# Crystals that contain oxygen, with computed minimum direct gaps

The table below lists the minimum direct gaps of 8 crystals that contain oxygen, as calculated with B3LYP in the unnamed code. The geometries were taken from an earlier relaxation carried out with PBE. It should be kept in mind that the mean atomic mass depends only on the formula and is not a computed result.

| crystal | minimum direct gap (eV) | mean atomic mass (u) |
|---|---|---|
| ZrO2 (P4_2/mnm) | 5.5 | 41.1 |
| CoCO3 (R-3c) | 4.6 | 23.8 |
| La2O3 (P-3m1) | 5.9 | 65.2 |
| NaCaAsO4 (Pnma) | 5.7 | 28.9 |
| Na2SO4 (Cmcm) | 7.2 | 20.3 |
| TaAlN2O (Cc) | 4.7 | 50.4 |
| CdSiO3 (Cm) | 1.6 | 37.7 |
| CaCrO4 (I4_1/amd) | 3.9 | 26.0 |

The largest minimum direct gap in the table is found for Na2SO4, at 7.2 eV, and the smallest minimum direct gap for CdSiO3, at 1.6 eV. The minimum direct gap and the mean atomic mass appear to vary independently of each other in this set.